This table gives the bulk modulus and Young's modulus of 7 crystals that contain platinum. The figures were calculated, using PBE+D3(BJ) within VASP.

| crystal | structure | bulk modulus (GPa) | Young's modulus (GPa) |
|---|---|---|---|
| PtAsBr | P3m1 | 37.70 | 47 |
| TiPtSe2S2 | P2/m | 42.20 | 60 |
| HfPtS4 | P2/m | 41.69 | 64 |
| PtSnS4 | C2/m | 41.85 | 66 |
| PtS2 | P6_3mc | 56.66 | 83 |
| PtSe2 | Pa-3 | 124.20 | 100 |
| PtAs2 | Pa-3 | 152.18 | 226 |

Of the crystals listed, PtAs2 has the highest Young's modulus (226 GPa) and PtAsBr the lowest (47 GPa). The bulk modulus and the Young's modulus tend to rise together: a higher bulk modulus mostly goes with a higher Young's modulus. Compare TiPtSe2S2 with HfPtS4. The bulk modulus is 42.20 GPa for TiPtSe2S2 and 41.69 GPa for HfPtS4, so TiPtSe2S2 has the higher bulk modulus, but its Young's modulus is lower: 60 GPa against 64 GPa.